Minimum direct gaps of crystals of space group C2/m that contain oxygen from calculation

For 10 crystals of space group C2/m that contain oxygen I calculated the minimum direct gaps with HSE06, running the calculations in the unnamed code. The results are in the table that follows. For the structures themselves I relied on a prior relaxation with r2SCAN. The column for mean atomic mass needs no calculation. It follows from the formula of each crystal.

```
crystal	mean atomic mass (u)	minimum direct gap (eV)
Y2ScAu3O6	75.81	3.382
LaNbO4	49.30	5.138
Sr2NiTeO6	45.75	4.068
Sr2Nb2O7	43.00	5.821
Y2ScCu3O6	42.45	3.869
ZrO2	41.07	6.294
Sc2Ge2O7	31.56	6.364
TiO2	26.62	4.582
Sc2Si2O7	23.46	6.580
Al2O3	20.39	6.875
```

Of all the crystals here, Al2O3 has the largest minimum direct gap (6.875 eV), while Y2ScAu3O6 has the smallest (3.382 eV). As a tendency, the mean atomic mass falls as the minimum direct gap rises in this table. LaNbO4 and Y2ScCu3O6 go against this: with 5.138 eV against 3.869 eV, LaNbO4 has the larger minimum direct gap, while its mean atomic mass (49.30 u) is higher than that of Y2ScCu3O6 (42.45 u).